### Computed outward shift of the neighbours and defect formation energy for point defects in crystals that contain lithium

Listed here are outward shift of the neighbours and defect formation energy for 9 point defects in crystals that contain lithium. The values were obtained from calculations with SevenNet-0 in SevenNet 0.13.0.

| crystal | crystal structure | defect | mean outward shift of neighbours (Å) | defect formation energy (eV) |
|---|---|---|---|---|
| LiPSe2 | Cc | P vacancy, +2.4% biaxial strain in the (100) plane, cell of 31 atoms | -0.27 | 0.53 |
| Li2AlAuAs2 | R3m | Li vacancy (4-fold site), cell of 23 atoms | -0.18 | 0.91 |
| Li5Bi | R32 | Li vacancy (next to 3 Bi and 9 Li), cell of 23 atoms | -0.05 | 0.06 |
| LiC6 | P6/mmm | Li vacancy, cell of 41 atoms | 0.03 | -0.21 |
| LiBr | rock salt | Li vacancy, cell of 53 atoms | 0.08 | 2.48 |
| Li2ZnPd4Sn | R-3m | Pd-on-Zn antisite, cell of 32 atoms | 0.10 | 1.25 |
| Na2LiSbO4 | P-6m2 | Na-on-Li antisite, −1% biaxial strain in the (0001) plane, cell of 32 atoms | 0.14 | 0.83 |
| LiTa2AgO6 | R3 | Ta vacancy (site 2 of 2), cell of 39 atoms | 0.21 | 12.50 |
| Li8SeS3 | Pm-3m | Li-on-Se antisite, cell of 48 atoms | 0.26 | 4.63 |

The Ta vacancy in LiTa2AgO6 shows the highest defect formation energy of the table and the Li vacancy in LiC6 the lowest. Crystals with a larger outward shift of the neighbours mostly have a higher defect formation energy as well. An exception is seen for the Li vacancy in LiC6 and the P vacancy in LiPSe2: the Li vacancy in LiC6 has the larger outward shift of the neighbours of the two (0.03 Å against -0.27 Å), yet its defect formation energy is lower (-0.21 eV against 0.53 eV). A second departure is seen between the Na-on-Li antisite in Na2LiSbO4 and the Li vacancy in LiBr. The outward shift of the neighbours is larger for the Na-on-Li antisite in Na2LiSbO4 (0.14 Å) than for the Li vacancy in LiBr (0.08 Å), whereas the defect formation energy is lower for the Na-on-Li antisite in Na2LiSbO4 (0.83 eV) than for the Li vacancy in LiBr (2.48 eV).